A look at lattice parameter a, estimated Vickers hardness, Debye temperature and longitudinal speed of sound across crystals of space group Imm2 that contain antimony

We calculated lattice parameter a, estimated Vickers hardness, Debye temperature and longitudinal speed of sound for 13 crystals of space group Imm2 that contain antimony with PBEsol, using VASP, and put the results in the table below.

| crystal | a (Å) | estimated Vickers hardness (GPa) | elastic Debye temperature (K) | longitudinal speed of sound (km/s) |
|---|---|---|---|---|
| AlB2Sb3 | 3.88 | 8.2 | 377.7 | 5.360 |
| Al2GaSbP2 | 4.03 | 6.0 | 380.6 | 5.817 |
| In2BSbAs2 | 4.05 | 5.4 | 283.8 | 4.379 |
| Ga3SbAsP | 4.06 | 6.1 | 322.7 | 4.841 |
| Al3SbAsP | 4.08 | 5.5 | 367.7 | 5.750 |
| Ga3SbAs2 | 4.12 | 5.7 | 300.6 | 4.530 |
| Al3Sb2P | 4.19 | 5.0 | 331.1 | 5.310 |
| Ga3Sb2As | 4.22 | 5.1 | 273.6 | 4.276 |
| In3SbP2 | 4.30 | 4.2 | 251.3 | 4.243 |
| In3SbAs2 | 4.41 | 3.6 | 220.6 | 3.838 |
| Ga2InSb3 | 4.42 | 4.0 | 229.4 | 3.848 |
| GaIn2Sb3 | 4.51 | 3.5 | 209.3 | 3.664 |
| AlIn2Sb3 | 4.53 | 3.5 | 218.6 | 3.838 |

There's a general trend here: the higher the Debye temperature, the higher the longitudinal speed of sound, more or less. It doesn't hold for AlB2Sb3 compared with Al3SbAsP. Its Debye temperature is higher (377.7 K against 367.7 K), yet its longitudinal speed of sound, at 5.360 km/s, is lower than that of Al3SbAsP, at 5.750 km/s. Al2GaSbP2 has the highest longitudinal speed of sound here, 5.817 km/s. At the other end is GaIn2Sb3, with 3.664 km/s.